Calculated formation energy and minimum direct gap of crystals that contain oxygen

The table lists the formation energy and minimum direct gap of 12 crystals that contain oxygen, as calculated at the r2SCAN+D3(BJ) level with the unnamed code.

| crystal | structure | formation energy (eV/atom) | minimum direct gap (eV) |
|---|---|---|---|
| LuBiO4 | I4_1/a | -2.23 | 1.19 |
| Rh2O3 | R-3c | -0.89 | 1.22 |
| YTlO3 | R32 | -2.31 | 1.78 |
| Au2C2SN2O | Pm | 0.10 | 2.21 |
| BaBiAsO6 | P312 | -1.72 | 2.34 |
| KSn2BiO6 | C2/m | -1.57 | 2.51 |
| Sr3LiSbO6 | R-3c | -2.68 | 4.49 |
| SiGeO4 | I4_1/a | -2.23 | 4.51 |
| ZrO2 | I4_1/amd | -3.71 | 4.72 |
| Sc2Si2O7 | P2_1/m | -3.42 | 5.18 |
| AlHO2 | Cmc2_1 | -2.52 | 6.28 |
| Al2O3 | R-3c | -3.36 | 7.24 |

The extremes of the minimum direct gap are given by Al2O3 with 7.24 eV at the upper end and by LuBiO4 with 1.19 eV at the lower end. Crystals with a higher formation energy tend to have a smaller minimum direct gap.

A departure from this tendency is seen for Au2C2SN2O and LuBiO4. Although the formation energy of Au2C2SN2O (0.10 eV/atom) is higher than that of LuBiO4 (-2.23 eV/atom), its minimum direct gap is larger, at 2.21 eV against 1.19 eV. When the crystals are divided according to whether they contain bismuth, mean minimum direct gaps of 2.01 eV (for the 3 that do) and 4.18 eV (for the others) are found.